### Computed values of bulk modulus, shear modulus and density for crystals that contain zirconium

The table below lists the bulk modulus, shear modulus and density of 11 crystals that contain zirconium. All values were calculated with SevenNet-0+D3(BJ) using SevenNet 0.13.0.

```
crystal      structure  bulk modulus (GPa)  shear modulus (GPa)  density (g/cm³)
ZrAl2PbO6       P4/mmm               209.5               104.21             7.21
ZrSn2PbO8         Cmm2               167.0                69.58             7.04
ZrHf2Se4S2          Cm                36.8                21.16             6.58
NaZr2BiO6       P4/mmm               164.4                57.42             6.01
LaYZr2O7          Imma               162.4                78.18             5.68
ZrHf2TiS8         P2/m                45.2                24.94             5.04
ZrHfS4           I-4m2                53.9                31.39             4.94
MgZrTiO5        Cmc2_1               149.9                56.92             4.02
ZrHf2TiCl16         P1                12.3                 6.68             3.39
ZrTi3S4O4           Cm                29.9                15.10             3.17
ZrTiCl8             P2                13.0                 6.89             2.74
```

The density tends to be higher where the bulk modulus is higher. Comparison of MgZrTiO5 with ZrHf2Se4S2 shows a departure from this pattern. The bulk modulus of MgZrTiO5 is higher (149.9 GPa compared with 36.8 GPa), whereas its density is lower (4.02 g/cm³ compared with 6.58 g/cm³). Some of these crystals exist only on paper, and calculations of this kind do not show which of them can be made.